# Change in volume per atom and maximum gap near the Fermi level computed for point defects in crystals that contain silicon

The table below lists the change in volume per atom and maximum gap near the Fermi level of 17 point defects in crystals that contain silicon, calculated with PBE in VASP.

```
crystal	crystal structure	defect	change in volume (%)	max. gap near the Fermi level (eV)
Si3N4	P31c	B-doped, cell of 28 atoms	-2.681	4.6
Si3Ge2O10	C2	In-doped, cell of 30 atoms	3.369	4.0
ZnSiO3	R32	12.5% Ga	1.704	2.8
ScNbSi2O8	I-4m2	In-doped, cell of 36 atoms	5.793	2.7
Si5GeN8	Pm	6.25% O	1.757	2.4
SiO2	P4_2/mnm	Bi-doped, cell of 24 atoms	11.632	2.0
Si3GeO8	Cmmm	Sb-doped, cell of 24 atoms	8.899	1.7
Mg4SiGeO8	P3m1	Sb-doped, cell of 28 atoms	6.512	1.5
Si3SnO8	C2/m	12.5% N	1.603	1.4
Ge2SiN4	P2_1/m	Sb-doped, cell of 28 atoms	4.182	1.3
SiC	I-4m2	12.5% B, +1% biaxial strain in the (001) plane	-2.789	0.9
Si2Ge3SnN8	Pm	12.5% C	1.885	0.9
HfSi3O8	P2/m	12.5% N	1.224	0.9
SiGeO4	Cmmm	Pd-doped, cell of 24 atoms	1.636	0.8
BaSi2	Pnma	N-doped, cell of 24 atoms	-0.890	0.8
SiGe3O8	Pmmm	Bi-doped, cell of 36 atoms	5.671	0.4
Si5Ge	P3m1	Sb-doped, cell of 36 atoms	1.470	0.4
```

The change in volume per atom is largest for Bi-doped SiO2 and smallest for SiC with 12.5% B, at 11.632 % and -2.789 % respectively. Within this set, the change in volume per atom does not follow the maximum gap near the Fermi level in any clear way. The 10 crystals that contain oxygen have a mean change in volume per atom of 4.804 %. The others have a mean of 0.419 %.